Here are the longitudinal speed of sound and formation energy of 10 crystals that contain nitrogen. None of these values is taken from experiment: each comes from my own PET-OMat-S calculation in UPET.

\begin{tabular}{lrr}
\hline
crystal & longitudinal speed of sound (km/s) & formation energy (eV/atom) \\
\hline
AlGa5As2N4 (Cm) & 5.9 & -0.331 \\
ScAl2In3N6 (P2/m) & 7.1 & -0.449 \\
Al2InN3 (P-3m1) & 8.0 & -0.624 \\
TaVCN (Pmm2) & 7.3 & -0.735 \\
ScInN2 (C2/m) & 7.1 & -0.811 \\
Ta6CN2 (P-31c) & 5.4 & -0.854 \\
Hf2Cr3N5 (I4/mmm) & 6.1 & -0.974 \\
Sc4CN3 (Pm-3m) & 9.0 & -1.506 \\
ZrHfTiN3 (P3m1) & 7.0 & -1.782 \\
Zr3Hf2N5 (Immm) & 6.5 & -1.818 \\
\hline
\end{tabular}

The formation energy is highest for AlGa5As2N4, with -0.331 eV/atom, and lowest for Zr3Hf2N5, with -1.818 eV/atom. No clear tendency links the longitudinal speed of sound to the formation energy among these crystals.